# Crystals of space group Amm2 that contain carbon: density and lattice parameter a

This page collects calculated density and lattice parameter a for 6 crystals of space group Amm2 that contain carbon. The calculations were carried out in VASP at the SCAN level. The mean atomic mass is not a calculated result but follows from the formula.

```
crystal     mean atomic mass (u)  density (g/cm³)   a (Å)
GePb4C3                   117.18            8.771  3.8890
GeSn4C3                    72.94            6.347  3.7370
Si3Ge2SnC2                 46.53            4.718  3.7866
Ni2BC                      35.05            7.346  2.7447
Ti3VCN3                    31.07            5.491  2.9798
Si4GeC3                    27.63            3.650  3.1902
```

Among the listed crystals, the density is highest for GePb4C3, at 8.771 g/cm³, and lowest for Si4GeC3, at 3.650 g/cm³. Crystals with a higher mean atomic mass tend to have a higher density as well. This does not hold for every pair. GeSn4C3 has a higher mean atomic mass than Ni2BC (72.94 u against 35.05 u), but a lower density (6.347 g/cm³ against 7.346 g/cm³). Although the atoms of GeSn4C3 are heavier on average, GeSn4C3 has the lower density. The explanation lies in the volume per atom, which is 19.082 Å³ for GeSn4C3 and 7.923 Å³ for Ni2BC. Density being mass per volume, the extra room more than makes up for the higher mass.